Calculated values of the band gaps are presented for 10 crystals of space group P3m1. The calculations were carried out with VASP 6.6.1 at the G0W0@PBE level. The calculations employ structures relaxed in advance with rev-vdW-DF2. The mean atomic mass is not a calculated quantity but follows directly from the chemical formula.

```
crystal     mean atomic mass (u)  band gap (eV)
ScBN2                         21            3.2
Zn2GeSe3                      73            1.6
ScGe2SbS5                     52            1.0
AuBiNF                       110            1.0
ScGe2SbSe5                    79            0.9
WMoTeSe2S                    100            0.9
Mo2TeSeS2                     77            0.8
WMoTe3S                      116            0.8
ScGe2SbTe5                   106            0.6
GeBi3SbTe7                   143            0.5
```

In broad terms, the band gap tends to be smaller where the mean atomic mass is higher. AuBiNF and Mo2TeSeS2 run counter to this tendency. The mean atomic mass of AuBiNF (110 u) exceeds that of Mo2TeSeS2 (77 u), whereas the band gap of AuBiNF (1.0 eV) is larger than that of Mo2TeSeS2 (0.8 eV).